## Computed product of resistivity and mean free path and longitudinal speed of sound for a set of crystals of two elements

We calculated the product of resistivity and mean free path and longitudinal speed of sound of 13 crystals of two elements with PBEsol in VASP 6.6.1. The results are collected in the table below.

| crystal | resistivity × mean free path (×10⁻¹⁶ Ω m²) | longitudinal speed of sound (km/s) |
|---|---|---|
| YRh2 (cubic Laves) | 16.526 | 5.3 |
| GaNi3 (Cu3Au type) | 9.464 | 5.9 |
| Cu3Pd (Cu3Au type) | 7.978 | 5.0 |
| PdIr3 (Cu3Au type) | 3.673 | 5.3 |
| Rh5Mo (P-62m) | 7.410 | 6.3 |
| In2Ir (I4/mcm) | 9.988 | 3.9 |
| Al3Ag (P-6m2) | 7.835 | 5.4 |
| YBi (rock salt) | 51.796 | 3.6 |
| VW (CsCl type) | 5.873 | 5.1 |
| NiAg (P4/mmm) | 7.345 | 4.7 |
| NbPd2 (Immm) | 8.152 | 5.5 |
| NbV (P4/nmm) | 4.465 | 5.3 |
| PdPt3 (Cu3Au type) | 4.050 | 4.3 |

Of all crystals in the table, Rh5Mo has the highest longitudinal speed of sound and YBi the lowest. In this table, the product of resistivity and mean free path and the longitudinal speed of sound show no clear relation. For Rh5Mo and NiAg, the product of resistivity and mean free path is 7.410 ×10⁻¹⁶ Ω m² and 7.345 ×10⁻¹⁶ Ω m², respectively, which is nearly the same. The longitudinal speed of sound is 6.3 km/s and 4.7 km/s, which is clearly different.